Calculated band gaps of crystals of space group Cmmm

The band gaps given below for 6 crystals of space group Cmmm were obtained from r2SCAN calculations performed with GPAW. The crystal structures had previously been relaxed with PBE. Unlike the other columns, the mean atomic mass is obtained from the formula alone and not from the calculations.

```
crystal  band gap (eV)  mean atomic mass (u)
NbMo               0.0                  94.4
Zr4ZnAg            0.0                  89.7
HfWO4              0.0                  71.1
HfSiO4             2.4                  45.1
ZrSiO4             2.0                  30.6
TiSiO4             1.5                  23.3
```

- The band gap rises steadily on going down the group in the series TiSiO4 1.5 eV, ZrSiO4 2.0 eV, HfSiO4 2.4 eV.
- The band gap and the mean atomic mass are inversely correlated in this set: a larger band gap is mostly accompanied by a lower mean atomic mass.
- HfSiO4 and TiSiO4 provide a counterexample. The band gap of HfSiO4 is larger (2.4 eV against 1.5 eV), but the mean atomic mass of HfSiO4 is higher (45.1 u against 23.3 u).
- Of the crystals listed, 3 contain silicon. Their band gap averages 2.0 eV, whereas the remaining crystals average 0.0 eV.